### Calculated band gaps across crystals that contain tantalum

We compute the band gaps of 10 crystals that contain tantalum with HSE06@PBE, using GPAW 26.7.0, and collect the results in the table. The structures come from a prior relaxation with PBEsol. The column for mean atomic mass follows directly from each formula and involves no calculation of the crystal.

```
crystal             band gap (eV)  mean atomic mass (u)
Ba2TaBiO6 (R-3)               3.7                    76
LiTaS2 (P6_3/mmc)             1.1                    63
SrTaNO2 (I4/mcm)              2.2                    63
K4Ta3NbS12 (R3m)              1.1                    59
NaLaTa2O7 (P4/mmm)            4.1                    58
K2TaNbO6 (Fm-3m)              3.7                    45
K4TaAlCl12 (R-3m)             2.9                    44
KTaF6 (P4_2/mcm)              9.0                    42
Na2TaNbO6 (R3)                4.5                    42
TaNbAl2O8 (Pnc2)              5.0                    38
```

Crystals with a larger band gap mostly have a lower mean atomic mass. Ba2TaBiO6 and K4Ta3NbS12 run against this tendency: Ba2TaBiO6 has the larger band gap of the two (3.7 eV against 1.1 eV), yet its mean atomic mass, 76 u, is higher than that of K4Ta3NbS12, 59 u.